## Calculated mean nearest-neighbour distance, lattice parameter c, formation energy and band gap of crystals of space group P3m1 that contain hydrogen

This page gives calculated mean nearest-neighbour distance, lattice parameter c, formation energy and band gap for 7 crystals of space group P3m1 that contain hydrogen. The calculations were done in SIESTA at the vdW-DF-cx level.

| crystal | mean nearest-neighbour distance (Å) | c (Å) | formation energy (eV/atom) | band gap (eV) |
|---|---|---|---|---|
| CdSnPbH2 | 2.033 | 4.65 | 0.2444 | 0.000 |
| Pb2PH | 2.589 | 6.74 | 0.2390 | 0.000 |
| AlSiPbH | 2.118 | 4.89 | 0.2014 | 0.000 |
| SrCdSnH2 | 2.064 | 4.69 | -0.4021 | 0.000 |
| BaAlSiH | 2.156 | 5.11 | -0.5845 | 0.621 |
| Ca2PH | 2.513 | 6.38 | -0.9058 | 1.562 |
| Sr2PH | 2.694 | 6.90 | -0.9144 | 1.672 |

If you sort the table by mean nearest-neighbour distance, you get the same order as sorting by lattice parameter c, all the way through. The 3 crystals that contain phosphorus have a mean lattice parameter c of 6.67 Å, the others one of 4.83 Å. The lattice parameter c ranges from 4.65 Å for CdSnPbH2 up to 6.90 Å for Sr2PH.